We calculated the density, volume per atom and formation energy of 9 crystals that contain germanium with SevenNet-l3i5, using SevenNet, and list them in the table. Only the mean atomic mass is not a calculated result. It is obtained from the formula.

| crystal | structure | density (g/cm³) | volume per atom (Å³) | mean atomic mass (u) | formation energy (eV/atom) |
|---|---|---|---|---|---|
| Zr2HfGeO8 | P2/m | 6.324 | 12.3 | 46.80 | −2.893 |
| SiGeO4 | I4_1/amd | 4.800 | 9.5 | 27.45 | −1.859 |
| MgCuGeSnO6 | R3 | 5.708 | 10.9 | 37.52 | −1.576 |
| Pd4GeSn | P-6m2 | 10.412 | 16.4 | 102.84 | −0.472 |
| SrAg2Ge2 | I4/mmm | 6.700 | 22.2 | 89.72 | −0.349 |
| CoGe2 | Cmce | 7.691 | 14.7 | 68.06 | −0.180 |
| Fe3Ge | Cu3Au type | 8.147 | 12.2 | 60.04 | −0.174 |
| Au8Ge3Pb | P-4m2 | 13.073 | 21.2 | 166.74 | 0.087 |
| CoGe | P6_3/mmc | 6.636 | 16.5 | 65.78 | 0.267 |

Crystals with a higher density tend to have a higher mean atomic mass as well. Fe3Ge and SrAg2Ge2 provide a counterexample. The density of Fe3Ge is higher (8.147 g/cm³ against 6.700 g/cm³), but the mean atomic mass of Fe3Ge is lower (60.04 u against 89.72 u). Although the atoms of SrAg2Ge2 are heavier, it is the less dense of the two, because they take up more room: 22.2 Å³ per atom against 12.2 Å³ for Fe3Ge. Since density is the mean atomic mass divided by the volume per atom, the larger volume outweighs the heavier mass. Averaged over the 3 crystals that contain oxygen, the density comes to 5.611 g/cm³. For the remaining crystals the mean is 8.777 g/cm³.